Using SevenNet at the SevenNet-0 level, I obtained the longitudinal speed of sound and transverse speed of sound of 18 crystals that contain carbon, as listed below.

<table>
<tr><th>crystal</th><th>longitudinal speed of sound (km/s)</th><th>transverse speed of sound (km/s)</th></tr>
<tr><td>SiC (P3m1)</td><td>10.78</td><td>6.19</td></tr>
<tr><td>Si7GeC8 (R3m)</td><td>10.07</td><td>5.75</td></tr>
<tr><td>ZrSi5C6 (P3m1)</td><td>8.98</td><td>4.42</td></tr>
<tr><td>TiNb2CN2 (P-6m2)</td><td>8.17</td><td>4.30</td></tr>
<tr><td>V6CN2 (P-31m)</td><td>8.08</td><td>3.47</td></tr>
<tr><td>ZrSiC2 (P6_3mc)</td><td>7.73</td><td>3.72</td></tr>
<tr><td>Nb6CN2 (P312)</td><td>6.77</td><td>2.97</td></tr>
<tr><td>HfNb2CN2 (P3m1)</td><td>6.72</td><td>3.15</td></tr>
<tr><td>MgPbB4C4 (P2/m)</td><td>6.66</td><td>3.21</td></tr>
<tr><td>NbAlMoC (P-6m2)</td><td>5.86</td><td>2.75</td></tr>
<tr><td>TaW2C3 (P-6m2)</td><td>5.79</td><td>2.87</td></tr>
<tr><td>CrW3C2N2 (Fmm2)</td><td>5.57</td><td>2.41</td></tr>
<tr><td>TaNbC (P3m1)</td><td>5.36</td><td>2.43</td></tr>
<tr><td>SnC2O6 (C2)</td><td>5.23</td><td>2.44</td></tr>
<tr><td>Zr2SnC (P6_3/mmc)</td><td>5.06</td><td>2.47</td></tr>
<tr><td>Fe3Co3Pb2C2 (Pmmm)</td><td>4.35</td><td>2.10</td></tr>
<tr><td>Gd3TiC (Pm-3m)</td><td>3.84</td><td>2.09</td></tr>
<tr><td>ZrHf5C2 (C2)</td><td>3.26</td><td>1.61</td></tr>
</table>

Crystals with a higher transverse speed of sound mostly have a higher longitudinal speed of sound as well. One counterexample is Zr2SnC compared with CrW3C2N2. Its transverse speed of sound is higher (2.47 km/s versus 2.41 km/s), while its longitudinal speed of sound is lower (5.06 km/s versus 5.57 km/s). Averaged over the 4 crystals that contain silicon, the transverse speed of sound is 5.02 km/s. The remaining crystals average 2.73 km/s.

Whether all of these crystals can be made is not something these calculations show, and some exist only on paper.